# The band gaps of crystals that contain oxygen from calculation

Calculations with LDA+U in Quantum ESPRESSO gave the band gaps for 11 crystals that contain oxygen, which are tabulated below. The crystal structures had been relaxed with PBEsol before these calculations. The mean atomic mass was not a result of the calculations but followed from the chemical formula.

| crystal | mean atomic mass (u) | band gap (eV) |
|---|---|---|
| YAsO4 (I4_1/a) | 37.97 | 3.82 |
| Sr2ZrTiO6 (P4/mmm) | 41.03 | 2.60 |
| KHfTiBiO6 (F-43m) | 57.04 | 1.19 |
| ZrHf2TiO8 (P-42m) | 52.01 | 3.61 |
| Ta2CdO6 (C2/m) | 63.37 | 3.58 |
| YTaO4 (I4_1/a) | 55.64 | 4.29 |
| La2YAu3O6 (C2/m) | 87.80 | 2.45 |
| ScInCu2O4 (C2/m) | 43.86 | 1.57 |
| Na3InCo2O6 (C2/m) | 33.14 | 2.35 |
| Sr2ZrTiO6 (I4/m) | 41.03 | 2.94 |
| YCuO2 (R-3m) | 46.11 | 3.29 |

The extremes of the band gap were 4.29 eV for YTaO4 and 1.19 eV for KHfTiBiO6. Within this set of crystals, the mean atomic mass showed no clear dependence on the band gap. For the 4 crystals that contain yttrium, the mean band gap came to 3.46 eV. For the remaining crystals it came to 2.55 eV.